Crystals that contain silicon: Fermi velocity, minimum optical phonon frequency and maximum zone-centre phonon frequency without LO shift

Below you will find 12 crystals that contain silicon. Their Fermi velocity, minimum optical phonon frequency and maximum zone-centre phonon frequency without LO shift were computed with PBEsol in VASP.

```
crystal      structure  mean Fermi velocity (×10⁵ m/s)  min. optical phonon at Γ (cm⁻¹)  max. phonon at Γ, no LO shift (cm⁻¹)
HfTiSi    half-Heusler                             2.8                           141.89                                251.53
ZrVSi2          P4/mmm                             2.9                            99.20                                448.93
BeFeNiSi         F-43m                             3.0                           274.93                                437.16
FeCoRuSi         F-43m                             3.0                           234.59                                316.26
HfSiGe2          P-4m2                             3.1                           -36.97                                327.69
CdSiCS            P3m1                             3.2                            77.99                                644.79
MoSiC2            P3m1                             3.8                            85.27                                803.74
HfNbSi2         P4/mmm                             4.0                            79.77                                388.86
MnCo2Si        Heusler                             5.2                           264.63                                327.05
BePt2Si        Heusler                             7.4                            89.70                                310.55
LiPtSi    half-Heusler                             8.4                           264.32                                433.36
CdPtSi    half-Heusler                             9.7                           175.56                                191.21
```

Among these crystals, CdPtSi has the highest Fermi velocity (9.7 ×10⁵ m/s) and HfTiSi the lowest (2.8 ×10⁵ m/s). We do not see any clear link between maximum zone-centre phonon frequency without LO shift and Fermi velocity for these crystals. Crystals that contain platinum (3 of them) have a mean Fermi velocity of 8.5 ×10⁵ m/s, whereas the other crystals average 3.4 ×10⁵ m/s.

Phonon frequencies below zero in this table are imaginary frequencies written with a minus sign. Any such frequency means the structure cannot be stable in this form.